Table of work function and density of states near the Fermi level for films with (100) faces

Below are 11 films with (100) faces. For each, the work function and density of states near the Fermi level are given. The values come from PBEsol calculations in SIESTA 5.4.2. The crystal structures were relaxed beforehand with a different method, PBE.

| crystal | crystal structure | film | work function (eV) | DOS within 0.2 eV of the Fermi level (states/eV per atom) |
|---|---|---|---|---|
| PdSi(100) | Pnma | 8.4 Å | 4.8 | 0.358 |
| PdPtSiGe(100) | Pmn2_1 | 7.2 Å | 4.6 | 0.386 |
| Al2NiPt(100) | Pmn2_1 | 6.2 Å | 4.6 | 0.449 |
| VO2(100) | P4_2/mnm | 11.5 Å | 5.7 | 0.454 |
| TiNbO4(100) | Cmmm | 13.4 Å | 4.8 | 0.478 |
| ZrSi(100) | Pnma | 7.0 Å | 2.4 | 0.540 |
| SrCu2O3(100) | Pmmn | 4.0 Å | 4.4 | 0.563 |
| ZrHf5N6(100) | C2/m | 4.8 Å | 3.3 | 0.661 |
| TiCu2Mo(100) | Pmn2_1 | 6.6 Å | 4.3 | 0.923 |
| NbMoAs4(100) | C2/m | 4.2 Å | 4.3 | 1.017 |
| Fe2Ru(100) | Fmmm | 7.2 Å | 3.7 | 1.381 |

As a rule, the density of states near the Fermi level is lower where the work function is larger. The rule is not strict. Not every pair fits. For NbMoAs4(100) the work function is 4.3 eV and the density of states near the Fermi level is 1.017 states/eV per atom. For ZrSi(100) they are 2.4 eV and 0.540 states/eV per atom. The density of states near the Fermi level of NbMoAs4(100) is higher, although its work function is larger. Crystals that contain silicon: 3 entries, mean density of states near the Fermi level 0.428 states/eV per atom. All others: mean density of states near the Fermi level 0.741 states/eV per atom.